# Maximum atomic spin moment, surface energy and density of states near the Fermi level of films that contain cobalt

For 7 films that contain cobalt we compute the maximum atomic spin moment, surface energy and density of states near the Fermi level with PBEsol, using VASP 6.6.1, and collect the results in the table below.

```
crystal	crystal structure	film	max. spin moment of an atom (μB)	surface energy (J/m²)	DOS within 0.2 eV of the Fermi level (states/eV per atom)
Fe3Co2(001)	I4/mmm	7.0 Å	2.926	2.980	1.295
FeCo(100)	Cmmm	8.3 Å	2.861	2.884	1.036
CoAgIr(100)	Imm2	6.7 Å	2.021	2.318	1.312
CoPd(110)	Pmmm	4.2 Å	1.910	1.865	1.004
CoCu2(110)	C2/m	7.1 Å	1.855	2.244	0.954
Al4Co3Ni2Ru3(100)	P2/m	18.2 Å	0.975	2.355	0.966
ZrCoH3(100)	Cmcm	5.3 Å	0.890	2.113	0.437
```

Among these crystals, Fe3Co2(001) has the largest maximum atomic spin moment, 2.926 μB, and ZrCoH3(100) the smallest, 0.890 μB. A higher density of states near the Fermi level tends to go with a larger maximum atomic spin moment in this table. CoAgIr(100) and Fe3Co2(001) depart from the trend. With a density of states near the Fermi level of 1.312 states/eV per atom, CoAgIr(100) exceeds Fe3Co2(001) (1.295 states/eV per atom), yet the maximum atomic spin moment of CoAgIr(100), 2.021 μB, is smaller than that of Fe3Co2(001), 2.926 μB. A near match in density of states near the Fermi level between CoCu2(110) (0.954 states/eV per atom) and Al4Co3Ni2Ru3(100) (0.966 states/eV per atom) does not carry over to the maximum atomic spin moment, which is 1.855 μB for the one and 0.975 μB for the other.